The table lists surface energy, density of states near the Fermi level and work function for 14 films that contain carbon. We compute all values with LDA in CP2K 2026.2.

```
crystal           crystal structure    film  surface energy (J/m²)  DOS within 0.2 eV of the Fermi level (states/eV per atom)  work function (eV)
Si3Ge2C(11-20)                 P3m1   7.2 Å                   0.89                                                       0.20               4.712
Sc3CoC4(100)                   Immm   5.1 Å                   2.72                                                       0.84               4.021
MoC(11-20)                  WC type   5.8 Å                   4.03                                                       0.57               4.675
SiGePbC(11-20)                 P3m1   5.7 Å                   1.13                                                       0.46               4.977
ZrAlC2(110)                  P4/mmm   4.6 Å                   1.35                                                       0.36               4.437
ZrTiMo2C4(010)                 C2/m   6.2 Å                   3.38                                                       0.53               4.172
LaC2(110)                    I4/mmm  14.0 Å                   0.77                                                       0.28               2.777
SiGe2C(11-20)                  P3m1   8.8 Å                   0.84                                                       0.10               4.594
Mo2C(001)                      Pbcn   7.8 Å                   3.83                                                       0.73               4.077
TiMo3C2N2(11-20)              P-3m1   7.1 Å                   3.59                                                       0.57               4.317
RbC8(10-10)                  P6/mmm  12.9 Å                   3.09                                                       0.54               3.334
SiC(10-10)                NiAs type  12.4 Å                   3.63                                                       0.37               6.075
Ti4CN(100)                    I-4m2   8.3 Å                   2.23                                                       0.56               3.619
SnC(11-20)                     R-3m   7.1 Å                   0.78                                                       0.16               4.426
```

The surface energy is highest for MoC(11-20) (4.03 J/m²) and lowest for LaC2(110) (0.77 J/m²). We see a general tendency for a higher surface energy to go with a higher density of states near the Fermi level.

Compare SiC(10-10) with Sc3CoC4(100): the surface energy of SiC(10-10) is higher (3.63 J/m² against 2.72 J/m²), and still its density of states near the Fermi level is lower, at 0.37 states/eV per atom against 0.84 states/eV per atom. We split the table: 4 crystals contain molybdenum and average 3.71 J/m² for the surface energy, the remaining ones 1.74 J/m².